**Maximum zone-centre phonon frequency without LO shift, shear modulus and elastic constant C12 in crystals that contain magnesium**

The table below lists the maximum zone-centre phonon frequency without LO shift, shear modulus and elastic constant C12 of 13 crystals that contain magnesium, all calculated with PBEsol in Quantum ESPRESSO 7.5.

| crystal | max. phonon at Γ, no LO shift (cm⁻¹) | shear modulus (GPa) | C12 (GPa) |
|---|---|---|---|
| Mg3PbSe4 (P-43m) | 272 | 4.4 | 39 |
| K2MgI4 (I4/mmm) | 197 | 5.4 | 6 |
| MgCdSe2 (P3m1) | 269 | 14.5 | 42 |
| MgCd2TeS2 (P3m1) | 294 | 14.9 | 40 |
| MgS (wurtzite) | 337 | 17.7 | 50 |
| MgZn5Se6 (P3m1) | 323 | 24.8 | 47 |
| MgBeSe2 (R-3m) | 423 | 40.0 | 63 |
| MgZn2P2 (P-3m1) | 296 | 42.9 | 58 |
| Mg3ZnS4 (Pm-3m) | 316 | 54.0 | 44 |
| MgNi3C (Pm-3m) | 601 | 64.3 | 114 |
| Mg2ZnCdO4 (P4mm) | 563 | 68.2 | 89 |
| Mg4SiSnO8 (F-43m) | 781 | 80.5 | 116 |
| MgTiO3 (cubic perovskite) | 639 | 92.8 | 110 |

In general, the elastic constant C12 is higher where the maximum zone-centre phonon frequency without LO shift is higher, with some exceptions. Not every pair follows this rule. With 323 cm⁻¹ against 296 cm⁻¹, MgZn5Se6 has a higher maximum zone-centre phonon frequency without LO shift than MgZn2P2, but its elastic constant C12 is lower: 47 GPa compared with 58 GPa. The 3 crystals that contain oxygen have a mean maximum zone-centre phonon frequency without LO shift of 661 cm⁻¹, compared with 333 cm⁻¹ for the others.

A calculation of this kind does not reveal whether a crystal can be made. Some of the crystals considered here exist only on paper.